# Effective electron mass and volume per atom of crystals that contain tin from calculation

For 9 crystals that contain tin, the effective electron mass and volume per atom listed here were calculated with rev-vdW-DF2, using VASP.

| crystal | electron mass (mₑ) | volume per atom (Å³) |
|---|---|---|
| SnBi2Te4 (R-3m) | 0.11 | 34.09 |
| Zn2Ge3Sn3O8 (P4mm) | 0.68 | 16.19 |
| TiSnS4 (P-3m1) | 0.68 | 21.02 |
| ZrSn2Pb3O9 (P4mm) | 0.36 | 14.21 |
| HfSn4Se10 (P-3m1) | 0.39 | 26.08 |
| Sn2Se3S (P2_1/m) | 0.29 | 25.50 |
| Sn3Se4S2 (P-3m1) | 0.31 | 25.17 |
| Ge3SnTe2Se2 (Pm) | 0.19 | 26.75 |
| TaSn2BiO6 (Pmm2) | 0.60 | 16.57 |

With 34.09 Å³, SnBi2Te4 has the largest volume per atom in the table, and ZrSn2Pb3O9 has the smallest, at 14.21 Å³. Broadly, the effective electron mass and the volume per atom move in opposite directions, with some exceptions. An exception appears with TiSnS4 and ZrSn2Pb3O9. Although TiSnS4 has the larger effective electron mass (0.68 mₑ against 0.36 mₑ), its volume per atom of 21.02 Å³ is larger than the 14.21 Å³ of ZrSn2Pb3O9. Averaged over the 3 crystals that contain oxygen, the volume per atom comes to 15.66 Å³, while the others average 26.44 Å³.